The table lists the refractive index and lattice parameter c of 6 crystals of space group I-4 that contain nitrogen, calculated with r2SCAN+D3(BJ) in the unnamed plane-wave code.

| crystal | long-wavelength refractive index | c (Å) |
|---|---|---|
| HfGe5N8 | 2.38 | 6.892 |
| Ca2SiGeN4 | 2.22 | 6.985 |
| Sr2SiGeN4 | 2.23 | 7.092 |
| Ba2SiGeN4 | 2.38 | 7.436 |
| Mg2SiGeN4 | 2.10 | 8.233 |
| Cd2SiGeN4 | 2.38 | 8.347 |

The refractive index and the lattice parameter c show no consistent connection here. Along Mg2SiGeN4 2.10, Ca2SiGeN4 2.22, Sr2SiGeN4 2.23, Ba2SiGeN4 2.38, one element moves down its group and the refractive index grows each time.